**Computed bulk modulus and volume per atom of selected crystals of space group P-4m2**

This table collects calculated bulk modulus and volume per atom for 14 crystals of space group P-4m2, obtained with r2SCAN+D3(BJ) in VASP.

| crystal | bulk modulus (GPa) | volume per atom (Å³) |
|---|---|---|
| HgCdSe2 | 53.3 | 28.844 |
| Al3GaSb2P2 | 73.1 | 24.171 |
| B2SbAs | 122.8 | 15.675 |
| Cd2TeS | 51.0 | 29.628 |
| Al2SbAs | 66.9 | 25.715 |
| Hg2SeS | 56.8 | 27.430 |
| In2SbAs | 51.7 | 31.340 |
| CdHgS2 | 62.2 | 25.425 |
| Mg2SeS | 57.7 | 23.938 |
| Ga2AsP | 80.2 | 21.206 |
| Cd2SeS | 59.0 | 26.716 |
| InBN2 | 225.8 | 9.944 |
| HgCdTe2 | 42.9 | 34.795 |
| CdSnAs2 | 58.8 | 27.895 |

The highest bulk modulus belongs to InBN2, at 225.8 GPa, while HgCdTe2 has the lowest, at 42.9 GPa. As a tendency, the volume per atom decreases as the bulk modulus increases, so crystals with a higher bulk modulus mostly show a smaller volume per atom. Al2SbAs goes against this tendency: its bulk modulus is higher than that of Mg2SeS (66.9 GPa against 57.7 GPa), yet its volume per atom is larger (25.715 Å³ against 23.938 Å³).